Mean nearest-neighbour distance and formation energy of crystals of space group Cm

Below, 9 crystals of space group Cm are listed together with their mean nearest-neighbour distance and formation energy. All values were obtained from calculations with r2SCAN in VASP.

```
crystal      mean nearest-neighbour distance (Å)  formation energy (eV/atom)
MgGe2SnAs4                                2.5043                      0.0966
LaY2Al3O9                                 1.8981                     -3.4208
Ta3VB4                                    2.1052                     -0.8432
Si10GePb                                  2.3769                      0.1254
HfTiSi3Ge                                 2.5395                     -0.5042
Si3Ge4Sn                                  2.4265                      0.0768
AlGa2N3                                   1.9142                     -1.0115
TaNb2N3                                   2.2226                     -1.3733
GaIn4Sb2As3                               2.6213                     -0.3064
```

Among the crystals listed, GaIn4Sb2As3 has the largest mean nearest-neighbour distance, at 2.6213 Å, and LaY2Al3O9 the smallest, at 1.8981 Å. A general tendency is observed for the formation energy and the mean nearest-neighbour distance to rise together. One departure is seen for Si10GePb, whose formation energy of 0.1254 eV/atom is higher than the -0.5042 eV/atom of HfTiSi3Ge, while its mean nearest-neighbour distance of 2.3769 Å is smaller than the 2.5395 Å of HfTiSi3Ge.